## Computed mean nearest-neighbour distance, Debye temperature and elastic constant C13 of crystals of space group P3m1

Calculations with PBEsol in GPAW 26.7.0 gave the mean nearest-neighbour distance, Debye temperature and elastic constant C13 of 11 crystals of space group P3m1, which are listed in the table.

```
crystal     mean nearest-neighbour distance (Å)  elastic Debye temperature (K)  C13 (GPa)
TiWN                                       2.08                            515        192
CdHgS2                                     2.53                            186         45
Cd2Hg2SeS3                                 2.55                            178         42
Si5Sn                                      2.39                            444         40
Cd2HgSe3                                   2.64                            168         36
SiGe4Sn                                    2.47                            323         32
GeSn2Te2S                                  2.88                            234         30
ZnCdHgTe3                                  2.72                            166         30
AlInBiP                                    2.51                            228         28
Al2InBi3                                   2.77                            176         25
NaLi5Sb2                                   2.76                            315          7
```

A larger mean nearest-neighbour distance tended to go with a lower elastic constant C13 in this table. An example that did not follow was Cd2Hg2SeS3 against SiGe4Sn. The mean nearest-neighbour distance was 2.55 Å for Cd2Hg2SeS3 and 2.47 Å for SiGe4Sn, yet the elastic constant C13 of Cd2Hg2SeS3 (42 GPa) was higher than that of SiGe4Sn (32 GPa). At the two ends of the range of mean nearest-neighbour distance stood GeSn2Te2S with 2.88 Å and TiWN with 2.08 Å.